**Computed formation energy and maximum atomic spin moment for crystals that contain iron**

The formation energy and maximum atomic spin moment in this table rest on calculations with PBEsol in SIESTA and cover 7 crystals that contain iron. The mean atomic mass listed here derives from the formula and needs no calculation.

```
crystal           formation energy (eV/atom)  mean atomic mass (u)  max. spin moment of an atom (μB)
MnFeF6 (R-3)                          −2.427                 28.10                             3.798
Fe5NiO8 (R-3m)                        −1.215                 33.28                             3.796
MnFe2Co (P4/mmm)                       0.054                 56.39                             2.347
Fe6Co5Ni (Pmmm)                       −0.022                 57.37                             2.771
Fe6Co5Pd (Pmmm)                       −0.001                 61.35                             2.825
Fe6Co5Pt (Pmmm)                       −0.037                 68.73                             2.810
Fe2PdPt (I4/mmm)                      −0.141                103.30                             2.899
```

The maximum atomic spin moment ranges from 2.347 μB for MnFe2Co to 3.798 μB for MnFeF6. As a rule, the maximum atomic spin moment is smaller where the formation energy is higher, with some exceptions. Compared with Fe6Co5Ni, Fe6Co5Pd has a higher formation energy (−0.001 eV/atom against −0.022 eV/atom) and still a maximum atomic spin moment that is larger (2.825 μB against 2.771 μB). The 4 crystals that contain cobalt have a mean maximum atomic spin moment of 2.688 μB, the others a mean of 3.498 μB. The maximum atomic spin moment neither rises nor falls all the way along Fe6Co5Ni 2.771 μB, Fe6Co5Pd 2.825 μB, Fe6Co5Pt 2.810 μB, where a single element descends its group.